The following table gives the outward shift of the neighbours, maximum shift of a host atom and defect formation energy for 11 point defects in crystals that contain oxygen. Every entry is the result of a PET-OMat-S calculation performed with UPET.

| crystal | crystal structure | defect | mean outward shift of neighbours (Å) | max. shift of a host atom (Å) | defect formation energy (eV) |
|---|---|---|---|---|---|
| BaTiO3 | Cmm2 | Ti vacancy, +2.4% biaxial strain in the (110) plane, cell of 29 atoms | 0.304 | 0.42 | 13.32 |
| CaCdO2 | P-4m2 | Ca vacancy, cell of 31 atoms | 0.299 | 0.33 | 8.66 |
| Sr2ZrSnO6 | I4/m | Sr-on-Zr antisite, cell of 40 atoms | 0.202 | 0.29 | 8.30 |
| Ba2SrTi3O9 | Amm2 | Ti vacancy (site 1 of 2), cell of 29 atoms | 0.198 | 0.40 | 14.07 |
| RbKSn2O3 | R-3m | Rb vacancy, cell of 27 atoms | 0.154 | 0.16 | 2.04 |
| TiNbRu2O8 | Cmm2 | Ru vacancy (site 1 of 2), cell of 23 atoms | 0.153 | 0.27 | 2.96 |
| GaAgO2 | P6_3/mmc | Ga vacancy, cell of 31 atoms | 0.142 | 0.15 | 7.78 |
| LaScO3 | Pnma | Sc vacancy, cell of 39 atoms | 0.128 | 0.23 | 12.94 |
| ScZnInO4 | R3m | Zn-on-In antisite, cell of 28 atoms | −0.004 | 0.07 | 2.40 |
| ScAl2InO6 | R3 | Al-on-In antisite, cell of 40 atoms | −0.164 | 0.23 | −3.13 |
| SiO2 | C222_1 | O vacancy (site 2 of 3), cell of 35 atoms | −0.461 | 0.90 | 0.63 |

The highest defect formation energy in the table belongs to the Ti vacancy in Ba2SrTi3O9 and the lowest to the Al-on-In antisite in ScAl2InO6. A larger outward shift of the neighbours goes, in most cases, with a higher defect formation energy. I note an exception in the Rb vacancy in RbKSn2O3 and the Sc vacancy in LaScO3. Although the Rb vacancy in RbKSn2O3 has a larger outward shift of the neighbours (0.154 Å) than the Sc vacancy in LaScO3 (0.128 Å), its defect formation energy of 2.04 eV is lower than the 12.94 eV found for the Sc vacancy in LaScO3. I have separated the 3 crystals that contain titanium from the rest. Their mean defect formation energy is 10.12 eV, against 4.95 eV for the others. I treat all defects as neutral, and I give their energies for atoms exchanged with the pure elements.